The table lists the effective electron mass, electronic permittivity and formation energy of 9 crystals of three elements. All values were calculated with r2SCAN in the unnamed plane-wave code.

| crystal | structure | electron mass (mₑ) | electronic relative permittivity | formation energy (eV/atom) |
|---|---|---|---|---|
| AuBS2 | I-42d | 0.23 | 9.3 | -0.1492 |
| Mg6Se5S | P-62m | 0.38 | 5.7 | -1.4781 |
| SrTiO3 | P4mm | 0.62 | 5.6 | -3.4587 |
| Y2C3N6 | C2/m | 0.80 | 4.2 | -0.9727 |
| CdCN2 | R-3m | 0.66 | 4.1 | -0.0484 |
| BaSr3O4 | Pm-3m | 0.51 | 3.6 | -2.8823 |
| SrCa2O3 | Immm | 0.41 | 3.5 | -2.9285 |
| CsSnCl3 | Pnma | 0.86 | 3.4 | -1.6458 |
| La2Si2O7 | P2_1/m | 0.89 | 3.1 | -3.4690 |

The largest value of the effective electron mass is 0.89 mₑ, for La2Si2O7. The smallest is 0.23 mₑ, for AuBS2. The effective electron mass and the electronic permittivity tend to move in opposite directions. A larger effective electron mass mostly goes with a lower electronic permittivity. The tendency does not hold for Y2C3N6 and SrCa2O3. The effective electron mass of Y2C3N6 is larger (0.80 mₑ, against 0.41 mₑ for SrCa2O3). Its electronic permittivity is higher (4.2, against 3.5).